**Crystals of space group P2: Young's modulus, minimum optical phonon frequency, maximum zone-centre phonon frequency without LO shift and bulk modulus**

Calculated values of the Young's modulus, minimum optical phonon frequency, maximum zone-centre phonon frequency without LO shift and bulk modulus are reported here for 15 crystals of space group P2. All calculations used PET-OMat-S as implemented in UPET 0.3.1.

```
crystal     Young's modulus (GPa)  min. optical phonon at Γ (cm⁻¹)  max. phonon at Γ, no LO shift (cm⁻¹)  bulk modulus (GPa)
MgZnW2O8                      162                            105.8                                852.90              136.11
Cd6TeSe3S2                     51                             14.7                                251.52               48.44
HfTi2MoO8                     129                            112.8                                777.73              175.56
MgHgW2O8                      109                             78.7                                829.91              115.92
Co2WMoO8                      154                            109.9                                815.69              142.39
TaNbMoSi6                     322                            140.7                                411.59              186.53
MgCdW2O8                      139                             93.4                                845.55              124.46
Si4GeSn3                       86                             49.4                                405.68               56.48
MgZnMo2O8                     101                             97.5                                813.68              126.38
NiAuSn6Bi2                     36                             36.8                                160.56               48.20
CdHgTeS                        34                             16.6                                274.25               28.11
TiNbVSi6                      282                            137.8                                408.37              160.16
Sr2Al5Ga3                      61                             52.2                                352.03               52.43
Fe2WMoO8                      123                            104.1                                838.25              130.37
GaCuW2O8                      172                            108.4                                817.27              150.08
```

The minimum optical phonon frequency ranges from 14.7 cm⁻¹ for Cd6TeSe3S2 to 140.7 cm⁻¹ for TaNbMoSi6. In general, the bulk modulus is higher where the minimum optical phonon frequency is higher, although the trend is not strict. Co2WMoO8 and GaCuW2O8 run against this tendency. The minimum optical phonon frequency of Co2WMoO8 is higher (109.9 cm⁻¹ against 108.4 cm⁻¹), yet its bulk modulus is lower (142.39 GPa against 150.08 GPa). The 3 crystals that contain cadmium have a mean minimum optical phonon frequency of 41.6 cm⁻¹, compared with 94.5 cm⁻¹ for the rest. Along MgZnW2O8 105.8 cm⁻¹, MgCdW2O8 93.4 cm⁻¹, MgHgW2O8 78.7 cm⁻¹, the minimum optical phonon frequency declines consistently as the varying element descends its group.